For 8 crystals of space group P4_2/mnm the table gives density of states near the Fermi level, volume per atom and density, each value calculated at the r2SCAN level with VASP 6.6.1.

```json
[
  {"crystal": "WO2", "DOS within 0.2 eV of the Fermi level (states/eV per atom)": 0.245, "volume per atom (Å³)": 11.1, "density (g/cm³)": 10.78},
  {"crystal": "WSe2", "DOS within 0.2 eV of the Fermi level (states/eV per atom)": 0.644, "volume per atom (Å³)": 21.4, "density (g/cm³)": 8.82},
  {"crystal": "RuO2", "DOS within 0.2 eV of the Fermi level (states/eV per atom)": 0.505, "volume per atom (Å³)": 10.4, "density (g/cm³)": 7.06},
  {"crystal": "MoO2", "DOS within 0.2 eV of the Fermi level (states/eV per atom)": 0.323, "volume per atom (Å³)": 10.9, "density (g/cm³)": 6.47},
  {"crystal": "NbO2", "DOS within 0.2 eV of the Fermi level (states/eV per atom)": 0.467, "volume per atom (Å³)": 11.8, "density (g/cm³)": 5.88},
  {"crystal": "TiSe2", "DOS within 0.2 eV of the Fermi level (states/eV per atom)": 0.134, "volume per atom (Å³)": 22.8, "density (g/cm³)": 5.00},
  {"crystal": "CrO2", "DOS within 0.2 eV of the Fermi level (states/eV per atom)": 0.169, "volume per atom (Å³)": 9.5, "density (g/cm³)": 4.90},
  {"crystal": "TiS2", "DOS within 0.2 eV of the Fermi level (states/eV per atom)": 0.074, "volume per atom (Å³)": 19.6, "density (g/cm³)": 3.16}
]
```

WO2 comes out with the highest density in the table, 10.78 g/cm³, while TiS2 has the lowest, 3.16 g/cm³. The density and the density of states near the Fermi level go the same way on the whole, in that the higher the one, the higher the other, as a rule rather than without fail. Compare WO2 with RuO2. The density is higher for WO2 (10.78 g/cm³ against 7.06 g/cm³), but the density of states near the Fermi level of WO2 is lower (0.245 states/eV per atom against 0.505 states/eV per atom). Take CrO2 4.90 g/cm³, MoO2 6.47 g/cm³, WO2 10.78 g/cm³: only one element changes, down its group, and the density climbs steadily along the way.